### Computed effective hole masses for crystals that contain oxygen

Using LDA in FLEUR MaX-R8.1, we calculated the effective hole masses of 7 crystals that contain oxygen, and the results are listed below. Structure relaxation was done separately, with r2SCAN, ahead of the calculations reported here. For mean atomic mass, the formula is all that is needed, so this column is not a calculated property.

```
crystal    structure  hole mass (mₑ)  mean atomic mass (u)
ZnSiO3           R3c           1.990                    28
Mg4ZnSnO6      P-3m1           1.567                    31
TiO2        fluorite           0.575                    27
LaSc2AlO6      P-3m1           1.260                    35
InSb2BrO4     P4/mmm           0.780                    63
HfO2        fluorite           0.713                    70
SrHfAl2O6     P4/mmm           1.701                    42
```

No clear pattern connects mean atomic mass with effective hole mass across the table. The table spans effective hole mass values from 0.575 mₑ for TiO2 up to 1.990 mₑ for ZnSiO3.

Not every crystal here is necessarily makeable, and these calculations cannot settle that. Some exist only on paper.